### Computed Fermi velocity, density of states near the Fermi level and volume per atom of crystals of two elements

The table below lists the Fermi velocity, density of states near the Fermi level and volume per atom of 13 crystals of two elements. All values were calculated with PBEsol in the unnamed code.

```
crystal             mean Fermi velocity (×10⁵ m/s)  DOS within 0.2 eV of the Fermi level (states/eV per atom)  volume per atom (Å³)
Na3Sn (I4/mmm)                                6.93                                                       0.34                27.396
Al3In (I4/mmm)                               14.11                                                       0.45                18.627
ZnCd (CsCl type)                             14.22                                                       0.37                17.892
InPd (WC type)                                7.54                                                       0.44                17.853
Ta3Ag (Cu3Au type)                            3.79                                                       1.16                17.341
Ta2Si (CdI2 type)                             4.75                                                       0.42                17.164
Ta2W (I4/mmm)                                 5.42                                                       0.91                16.907
PdSi2 (fluorite)                              7.80                                                       0.30                15.860
TiPt (Pmma)                                   3.42                                                       0.98                15.117
IrW (Cmmm)                                    4.41                                                       0.72                14.880
Pt3Rh (Cmmm)                                  3.42                                                       1.81                14.655
VAs (NiAs type)                               2.21                                                       0.65                14.605
CuIr (P-3m1)                                  4.09                                                       0.86                13.017
```

The volume per atom ranges from 13.017 Å³ for CuIr to 27.396 Å³ for Na3Sn. On the whole, the crystals with the larger volume per atom are also those with the higher Fermi velocity. Compare Ta3Ag with PdSi2. The volume per atom is 17.341 Å³ for Ta3Ag and 15.860 Å³ for PdSi2. The Fermi velocity, however, is 3.79 ×10⁵ m/s for Ta3Ag and 7.80 ×10⁵ m/s for PdSi2, so it is lower for Ta3Ag. A further exception appears when TiPt is compared with CuIr. Here TiPt shows the larger volume per atom (15.117 Å³ against 13.017 Å³). Yet its Fermi velocity of 3.42 ×10⁵ m/s is lower than the 4.09 ×10⁵ m/s found for CuIr. Similar volumes per atom need not mean similar Fermi velocities. For ZnCd and InPd the volume per atom is 17.892 Å³ and 17.853 Å³, while the Fermi velocity is 14.22 ×10⁵ m/s and 7.54 ×10⁵ m/s.